For 8 crystals that contain hafnium, the mean nearest-neighbour distance and density were calculated with r2SCAN+rVV10+SOC in the unnamed plane-wave code and collected in the table below. The mean atomic mass was worked out from the formula and was not part of the computed results.

| crystal | mean nearest-neighbour distance (Å) | density (g/cm³) | mean atomic mass (u) |
|---|---|---|---|
| HfTe (WC type) | 2.89 | 10.99 | 153.05 |
| Hf5TiTe6 (P-62m) | 2.85 | 10.34 | 142.16 |
| HfTiTe2 (P-62m) | 2.83 | 9.00 | 120.39 |
| HfTi2Te3 (P-62c) | 2.81 | 8.33 | 109.50 |
| ZrHfS4 (P2/m) | 2.55 | 4.88 | 66.33 |
| HfS2 (CdI2 type) | 2.54 | 6.01 | 80.87 |
| Hf3C2N (I4/mmm) | 2.28 | 13.13 | 95.58 |
| CaHfF6 (Fm-3m) | 2.03 | 3.62 | 41.57 |

Where the mean nearest-neighbour distance was larger, the mean atomic mass was mostly higher too. An example that did not follow was ZrHfS4 against Hf3C2N. The mean nearest-neighbour distance was 2.55 Å for ZrHfS4 and 2.28 Å for Hf3C2N, yet the mean atomic mass of ZrHfS4 (66.33 u) was lower than that of Hf3C2N (95.58 u).